**Calculated minimum direct gaps of crystals that contain sulfur**

Using GPAW 26.7.0 at the r2SCAN level, the minimum direct gaps were computed for 13 crystals that contain sulfur, and the table below reports them. Unlike the other columns, the mean atomic mass comes from the formula of each crystal rather than from the calculations.

```
crystal,structure,mean atomic mass (u),minimum direct gap (eV)
In8Te6SeS,Cmm2,112.20,0.2
Pb8SeS7,P2/m,122.56,0.6
TlAgS,Pnma,114.77,0.6
Ta3VS10,Amm2,65.31,0.6
TiSn3S8,R-3m,55.04,0.9
CoAsS,Pca2_1,55.30,1.4
Lu2CdS4,spinel,84.37,1.6
Zn6Te4SeS,C222,84.48,1.6
FeS2,Pnnm,39.99,1.7
Ag3AsS3,C2/c,70.67,2.0
KS,P-62m,35.58,2.1
ZnAl2S4,spinel,35.37,2.9
KNa2PS4,I-42m,30.54,3.0
```

Across the table, crystals with a higher mean atomic mass mostly have a smaller minimum direct gap, although the link is not strict. Not every pair fits the tendency. The mean atomic mass of Zn6Te4SeS (84.48 u) is higher than that of Ta3VS10 (65.31 u), but the minimum direct gap of Zn6Te4SeS, 1.6 eV, is larger than the 0.6 eV found for Ta3VS10. The comparison of Ag3AsS3 with TiSn3S8 gives another exception. Although the mean atomic mass of Ag3AsS3 is higher at 70.67 u, against 55.04 u for TiSn3S8, its minimum direct gap of 2.0 eV is larger than the 0.9 eV found for TiSn3S8. The largest minimum direct gap in this set belongs to KNa2PS4 (3.0 eV), and the smallest minimum direct gap belongs to In8Te6SeS (0.2 eV).